Using HSE06@PBE as implemented in GPAW 26.7.0, the ionisation energy, electron affinity and minimum direct gap were calculated for 6 films that contain nitrogen. The results are shown below. The atomic positions and cell shapes come from an earlier relaxation with r2SCAN.

```
crystal       crystal structure    film  ionisation energy (eV)  electron affinity (eV)  minimum direct gap (eV)
Si2N2O(110)              Cmc2_1  14.2 Å                    7.67                     2.4                    5.463
BN(110)             zinc blende  15.3 Å                    7.58                     3.6                    4.628
Si2SnN4(010)             P2_1/m   6.1 Å                    6.70                     4.9                    1.818
ZnSiN2(100)              Pna2_1  10.5 Å                    6.49                     3.0                    3.472
B2PN(11-20)                 R3m   8.6 Å                    5.29                     4.1                    1.986
YN(001)               rock salt   7.3 Å                    3.89                     2.4                    1.488
```

Looking down the minimum direct gap column, the largest value belongs to Si2N2O(110) (5.463 eV) and the smallest to YN(001) (1.488 eV). As a rule, the ionisation energy and the minimum direct gap rise together here, although the rule need not hold for every pair. Not every pair follows this. Although Si2SnN4(010) has a higher ionisation energy than ZnSiN2(100) (6.70 eV against 6.49 eV), its minimum direct gap is smaller (1.818 eV against 3.472 eV).